### The elastic constant C33 and Debye temperature of crystals of space group I-4m2, as calculated

Below, the elastic constant C33 and Debye temperature are listed for 7 crystals of space group I-4m2. These values were obtained from calculations with MACE-MPA-0 in MACE.

\begin{tabular}{lrr}
\hline
crystal & C33 (GPa) & elastic Debye temperature (K) \\
\hline
In3SbN2 & 75.82 & 149.56 \\
Zn3Se2S & 81.35 & 286.09 \\
CaZn2O3 & 93.15 & 340.97 \\
Si2C & 233.38 & 703.60 \\
KFeNiAs2 & 44.24 & 243.86 \\
YScIn2N4 & 303.57 & 524.29 \\
TiMnN & 90.80 & 550.59 \\
\hline
\end{tabular}

A tendency can be seen for the elastic constant C33 to be higher where the Debye temperature is higher. Against this tendency, Si2C has a higher Debye temperature than YScIn2N4 (703.60 K against 524.29 K) and still a lower elastic constant C33 (233.38 GPa against 303.57 GPa). Of all crystals listed, YScIn2N4 has the highest elastic constant C33, at 303.57 GPa, and KFeNiAs2 the lowest, at 44.24 GPa.